# Results for crystals with the Heusler structure that contain tin: elastic constant C12, maximum zone-centre phonon frequency without LO shift and volume per atom

Using Quantum ESPRESSO with PBEsol, I calculated the elastic constant C12, maximum zone-centre phonon frequency without LO shift and volume per atom of 12 crystals with the Heusler structure that contain tin, and these are the values.

```
crystal  C12 (GPa)  max. phonon at Γ, no LO shift (cm⁻¹)  volume per atom (Å³)
CuAu2Sn     123.90                                   129                 17.27
YAu2Sn      101.41                                   147                 20.71
YAg2Sn       85.81                                   159                 20.47
HfNi2Sn     152.13                                   177                 14.88
CuPd2Sn     169.77                                   184                 15.11
ScPd2Sn     134.18                                   211                 17.09
Ni2AgSn     157.08                                   211                 14.08
CuRh2Sn     181.64                                   214                 14.38
ScNi2Sn     122.00                                   248                 14.70
MgNi2Sn     113.37                                   289                 14.12
LiPd2Sn     123.78                                   359                 15.27
LiNi2Sn     123.96                                   410                 12.95
```

Broadly, the maximum zone-centre phonon frequency without LO shift falls as the volume per atom rises across the table, though not in every case. Compared with Ni2AgSn, LiPd2Sn has a larger volume per atom (15.27 Å³ against 14.08 Å³) and still a maximum zone-centre phonon frequency without LO shift that is higher (359 cm⁻¹ against 211 cm⁻¹).

Averaged over the 5 crystals that contain nickel, the volume per atom is 14.15 Å³, against 17.19 Å³ for the rest. Of all entries, YAu2Sn shows the largest volume per atom, at 20.71 Å³, while the smallest volume per atom belongs to LiNi2Sn, at 12.95 Å³. CuPd2Sn and LiPd2Sn are almost equal in volume per atom, at 15.11 Å³ and 15.27 Å³. Their maximum zone-centre phonon frequencies without LO shift, 184 cm⁻¹ and 359 cm⁻¹, are clearly apart.